## Computed band gap and effective hole mass across crystals that contain bromine

For 7 crystals that contain bromine, the band gap and effective hole mass were calculated in VASP 6.6.1 at the r2SCAN level and are listed below.

```
crystal,structure,band gap (eV),hole mass (mₑ)
KPbBr3,Pnma,3.721,1.89
Cs2NaBiBr6,Fm-3m,3.493,1.99
Cs2TeBr6,Fm-3m,2.248,1.72
Na2TeBr6,Fm-3m,2.011,1.41
Cs2AgBiI2Br4,I4/mmm,1.324,0.34
CuBr,rock salt,0.617,0.69
Pb2SbBr,P3m1,0.544,0.81
```

Band gap ranges from 0.544 eV for Pb2SbBr up to 3.721 eV for KPbBr3. By and large, band gap increases along with effective hole mass across these crystals. Compare Pb2SbBr with Cs2AgBiI2Br4. The effective hole mass of Pb2SbBr is larger (0.81 mₑ against 0.34 mₑ), yet its band gap (0.544 eV) is smaller than that of Cs2AgBiI2Br4 (1.324 eV).